# Point defects in crystals that contain sulfur and their calculated substitution energy and change in volume per atom

The substitution energy and change in volume per atom of 13 point defects in crystals that contain sulfur, calculated at the MACE-MPA-0 level with MACE, are listed in the table.

\begin{tabular}{lrrrr}
\hline
crystal & crystal structure & defect & substitution energy (eV) & change in volume (\%) \\
\hline
Zn2Cd3Se2S3 & Cm & Sb-doped, cell of 30 atoms & 2.01 & 2.546 \\
HgS & P6\_3mc & Bi-doped, +0.75\% biaxial strain in the (0001) plane, cell of 32 atoms & 1.22 & 1.546 \\
Cd3TeSeS & P3m1 & Cl-doped, cell of 36 atoms & -0.14 & 1.528 \\
TlNi2S2 & I4/mmm & Mn-doped, cell of 25 atoms & -1.06 & 1.276 \\
Cd3SeS2 & P3m1 & Cl-doped, cell of 24 atoms & -0.17 & 1.200 \\
HfTiS4 & Pc & Cl-doped, cell of 24 atoms & -0.81 & 1.026 \\
Hf2S & P6\_3/mmc & Br-doped, cell of 24 atoms & 2.08 & 0.985 \\
MgZn2S3 & R3m & In-doped, cell of 48 atoms & 0.61 & 0.599 \\
BeCd5Se3S3 & P3m1 & Cl-doped, cell of 48 atoms & -0.20 & 0.441 \\
HfSnS4 & Imma & In-doped, cell of 24 atoms & 3.97 & 0.325 \\
CoS2 & Pa-3 & P-doped, cell of 24 atoms & -0.50 & 0.180 \\
Cd2SeS & R3m & Al-doped, −3\% biaxial strain in the (0001) plane, cell of 28 atoms & -0.72 & -0.836 \\
In4CdP4S & R3m & Ge-doped, cell of 40 atoms & 0.92 & -1.040 \\
\hline
\end{tabular}

No clear relation between change in volume per atom and substitution energy is apparent in this set. The largest change in volume per atom is found for Sb-doped Zn2Cd3Se2S3 (2.546 %), the smallest for Ge-doped In4CdP4S (−1.040 %). Only neutral defects are included, and the pure elements are taken as the reservoir for exchanged atoms.